This table lists the volume per atom, shear modulus and bulk modulus of 8 crystals of three elements. All values were calculated with PBE in the unnamed code.

```json
[
  {"crystal": "Cd2Bi2O7 (C2/m)", "volume per atom (Å³)": 17.5, "shear modulus (GPa)": 17, "bulk modulus (GPa)": 59.4},
  {"crystal": "NbBiO4 (Pnna)", "volume per atom (Å³)": 14.5, "shear modulus (GPa)": 22, "bulk modulus (GPa)": 72.6},
  {"crystal": "MgZn3O4 (P-43m)", "volume per atom (Å³)": 12.3, "shear modulus (GPa)": 42, "bulk modulus (GPa)": 125.1},
  {"crystal": "SnPbO3 (cubic perovskite)", "volume per atom (Å³)": 14.0, "shear modulus (GPa)": 80, "bulk modulus (GPa)": 146.1},
  {"crystal": "ZrGeN2 (R-3m)", "volume per atom (Å³)": 13.1, "shear modulus (GPa)": 94, "bulk modulus (GPa)": 153.3},
  {"crystal": "MoSiC2 (P3m1)", "volume per atom (Å³)": 11.7, "shear modulus (GPa)": 102, "bulk modulus (GPa)": 211.9},
  {"crystal": "Si9Ge3N16 (P1)", "volume per atom (Å³)": 11.2, "shear modulus (GPa)": 119, "bulk modulus (GPa)": 204.9},
  {"crystal": "Ta3W2C5 (Immm)", "volume per atom (Å³)": 10.9, "shear modulus (GPa)": 201, "bulk modulus (GPa)": 340.5}
]
```

As a rule, the volume per atom is smaller where the shear modulus is higher. This is a tendency, not a strict law. SnPbO3 and MgZn3O4 are an example where the tendency fails: the shear modulus of SnPbO3 is higher (80 GPa against 42 GPa), and still its volume per atom, 14.0 Å³, is larger than the 12.3 Å³ found for MgZn3O4.